# Calculated formation energy and mean nearest-neighbour distance of crystals that contain germanium

Listed below are the formation energy and mean nearest-neighbour distance of 16 crystals that contain germanium. All values were obtained from calculations with PBE in CP2K.

```
crystal            formation energy (eV/atom)  mean nearest-neighbour distance (Å)
ZrCo5PtGe6 (Cmm2)                      −0.235                               2.4732
CoNiSiGe (Pm)                          −0.330                               2.3135
Si4Ge5Pb (Cm)                           0.110                               2.4503
Si3GeSnC3 (Pm)                          0.287                               1.9942
HfSi3Ge2C2 (Cm)                         0.038                               2.0821
TiVGe4 (F222)                          −0.248                               2.6128
MgGe2B2 (Pnnm)                          0.364                               2.1312
Ge9Sn (Imm2)                            0.023                               2.5166
HfGe2SnO8 (P2/m)                       −1.949                               1.9621
ZrHfGe2O8 (P2)                         −2.409                               1.9445
BaGe (Cmcm)                            −0.621                               3.0985
Cu2GeSe3 (Imm2)                        −0.262                               2.4336
Si7Ge3Sn2 (Cm)                          0.098                               2.4330
Ni3PtSiGe3 (Pm)                        −0.364                               2.3754
Ni4Si3Ge (Pm)                          −0.410                               2.3065
Ge3Sn (R3m)                             0.053                               2.5501
```

BaGe is found to have the largest mean nearest-neighbour distance in the table (3.0985 Å), while ZrHfGe2O8 has the smallest (1.9445 Å). The values of the mean nearest-neighbour distance and of the formation energy show no evident relation to each other in this table. Si3GeSnC3 (mean nearest-neighbour distance 1.9942 Å, formation energy 0.287 eV/atom) and HfGe2SnO8 (mean nearest-neighbour distance 1.9621 Å, formation energy −1.949 eV/atom) agree closely in the first property but not in the second.